### Band gaps for a set of crystals that contain aluminium

This table contains band gaps of 17 crystals that contain aluminium. The values come from AM05 calculations run in Quantum ESPRESSO. All structures were first relaxed with PBE and then used as input. The column for mean atomic mass is computed from the formula alone.

| crystal | structure | band gap (eV) | mean atomic mass (u) |
|---|---|---|---|
| AlWBi | I4mm | 0.00 | 139.93 |
| Al3In2Sb4As | Imm2 | 0.26 | 87.25 |
| AlIn3As2P2 | Fmm2 | 0.39 | 72.90 |
| Al8CoCuPt2 | Cmmm | 0.00 | 60.71 |
| Y2AlInN4 | I-4m2 | 1.53 | 46.96 |
| La3Ti2AlO9 | P-3m1 | 0.00 | 45.56 |
| AlCuSn2O6 | R3 | 0.00 | 42.39 |
| LaYAl2O6 | R32 | 4.52 | 37.78 |
| Al2GaP3 | P3m1 | 1.56 | 36.10 |
| AlGa2N3 | P3m1 | 2.21 | 34.74 |
| Sc2AlGa3N6 | Cm | 1.87 | 34.18 |
| Al4GaP5 | R3m | 1.46 | 33.25 |
| Al3InN4 | P3m1 | 1.35 | 31.47 |
| AlP | wurtzite | 1.87 | 28.98 |
| Sc2AlN3 | C2/m | 0.43 | 26.49 |
| AlGaInH9 | P3m1 | 0.00 | 18.38 |
| Al2GaH9 | P-3m1 | 0.00 | 11.06 |

No clear relation between mean atomic mass and band gap is seen in this table. Limitation: calculations like these say nothing about whether every crystal listed can be made. Several exist only on paper.